**Table of work function, mean nearest-neighbour distance and surface energy for films with (0001) faces**

In the table, 10 films with (0001) faces are listed together with their work function, mean nearest-neighbour distance and surface energy, obtained from PBE calculations performed in VASP.

| crystal | crystal structure | film | work function (eV) | mean nearest-neighbour distance (Å) | surface energy (J/m²) |
|---|---|---|---|---|---|
| NbMo2(0001) | CdI2 type | 14.0 Å | 3.9 | 2.67 | 3.1 |
| Al3Ni2(0001) | P-3m1 | 9.8 Å | 4.0 | 2.43 | 1.7 |
| Pd(0001) | hcp | 9.3 Å | 5.3 | 2.77 | 1.2 |
| ScZn3(0001) | P6_3/mmc | 4.4 Å | 4.2 | 2.70 | 1.1 |
| MgAl2(0001) | CdI2 type | 14.3 Å | 4.1 | 2.94 | 0.9 |
| Al(0001) | hcp | 7.0 Å | 3.9 | 2.86 | 0.7 |
| LiMg2(0001) | P6_3/mmc | 7.6 Å | 3.8 | 3.10 | 0.7 |
| Al3In(0001) | P6_3/mmc | 10.3 Å | 4.0 | 2.92 | 0.6 |
| Te(0001) | P3_221 | 9.9 Å | 4.5 | 2.82 | 0.3 |
| Pb(0001) | hcp | 17.9 Å | 3.8 | 3.47 | 0.2 |

Of the crystals listed, NbMo2(0001) has the highest surface energy, 3.1 J/m², and Pb(0001) has the lowest surface energy, 0.2 J/m². The mean nearest-neighbour distances roughly run against the surface energies, with the smaller mean nearest-neighbour distances found mostly among the crystals of higher surface energy. This does not hold for MgAl2(0001) compared with Te(0001). With a higher surface energy, 0.9 J/m² versus 0.3 J/m², MgAl2(0001) nonetheless has a larger mean nearest-neighbour distance, 2.94 Å versus 2.82 Å.